**Computed longitudinal speed of sound and lattice parameter a of crystals of space group Pm-3m that contain fluorine**

UPET calculations at the PET-MAD-S 1.6 level provide the longitudinal speed of sound and lattice parameter a listed here for 9 crystals of space group Pm-3m that contain fluorine. No calculation is involved in the mean atomic mass, which is taken from the formula.

| crystal | longitudinal speed of sound (km/s) | a (Å) | mean atomic mass (u) |
|---|---|---|---|
| Na4HF3 | 5.8 | 4.620 | 18.75 |
| Na4H3F | 5.8 | 4.702 | 14.25 |
| SrCd3F8 | 4.9 | 5.477 | 48.07 |
| Ca3PbF8 | 5.3 | 5.579 | 39.95 |
| Sr3CdF8 | 5.1 | 5.690 | 43.94 |
| Na4Br3F | 3.8 | 5.740 | 43.83 |
| CaPb3F8 | 4.1 | 5.817 | 67.81 |
| Sn3PbF8 | 4.3 | 5.840 | 59.61 |
| Cs3RbF4 | 3.0 | 5.936 | 70.02 |

Lattice parameter a and longitudinal speed of sound tend to move in opposite directions here: a higher longitudinal speed of sound mostly comes with a smaller lattice parameter a. One exception is Sn3PbF8: its longitudinal speed of sound is higher than that of Na4Br3F (4.3 km/s against 3.8 km/s), yet its lattice parameter a is larger (5.840 Å against 5.740 Å).